### Crystals of space group Cm that contain tin: density of states near the Fermi level and maximum zone-centre phonon frequency without LO shift

For 7 crystals of space group Cm that contain tin, the table gives the density of states near the Fermi level and maximum zone-centre phonon frequency without LO shift obtained from PBEsol calculations in the unnamed plane-wave code. The column of mean atomic mass needs no calculation, since it follows from the formula.

| crystal | DOS within 0.2 eV of the Fermi level (states/eV per atom) | mean atomic mass (u) | max. phonon at Γ, no LO shift (cm⁻¹) |
|---|---|---|---|
| Si3Sn | 0.4 | 51 | 392.14 |
| Y2Al3SiSn | 0.3 | 58 | 327.83 |
| Ga3Sn | 0.3 | 82 | 225.73 |
| SiSnPb8 | 0.2 | 180 | 263.06 |
| SnC7 | 0.2 | 25 | 1457.02 |
| SiSnC8 | 0.1 | 24 | 1119.47 |
| Ni3Sn3Bi | 0.5 | 106 | 233.48 |

The maximum zone-centre phonon frequency without LO shift ranges from 225.73 cm⁻¹ for Ga3Sn to 1457.02 cm⁻¹ for SnC7. Crystals with a higher mean atomic mass mostly have a lower maximum zone-centre phonon frequency without LO shift. The tendency does not hold for SiSnPb8 and Ga3Sn. Of the two, SiSnPb8 has the higher mean atomic mass (180 u against 82 u), while its maximum zone-centre phonon frequency without LO shift is higher: 263.06 cm⁻¹ against 225.73 cm⁻¹.